Here we look at 17 crystals of space group P-31m. For each one, the elastic constant C33, elastic constant C13, elastic constant C11 and Young's modulus were computed with MACE-MPA-0, using MACE, and the results are collected in the table.

```
crystal      C33 (GPa)  C13 (GPa)  C11 (GPa)  Young's modulus (GPa)
HfTi5N6         543.49     156.91      488.5                    359
Al5GaAg6O12     461.42      67.65      261.6                    176
Ta2N            450.27     247.93      450.0                    285
Mo2N            401.80     247.15      384.3                    227
W2N             350.09     250.01      378.3                    238
V6PN2           306.74     171.09      264.5                    169
MnP2O6          252.63      62.99      369.9                    226
LiAlPb2O6       228.13      64.10      243.7                    159
LiGaPb2O6       211.85      69.29      228.9                    143
LiInPb2O6       171.92      65.31      215.9                    137
NiAuSn2         170.81      54.70      117.4                     78
SrCaSb4O12      106.67      43.86      227.4                    127
CaPbSb4O12      103.64      46.64      220.8                    124
SnSb2O6          97.35      54.95      202.7                     96
PbSb2O6          96.76      45.83      202.9                    112
BaNb2O6          93.62      39.40      182.4                     91
CaRu2O6          58.53      41.18      165.1                     78
```

There is a tendency here, though not a strict law. A higher Young's modulus generally goes with a higher elastic constant C11. Not every pair follows this rule. Al5GaAg6O12 has a higher Young's modulus than V6PN2 (176 GPa against 169 GPa), yet its elastic constant C11 is lower: 261.6 GPa against 264.5 GPa. In LiAlPb2O6 159 GPa, LiGaPb2O6 143 GPa, LiInPb2O6 137 GPa, a single element is replaced by the next one down its group each time, and the Young's modulus goes down with each replacement. Calculations like these do not tell us whether all of these crystals can actually be made. Some of them exist only on paper.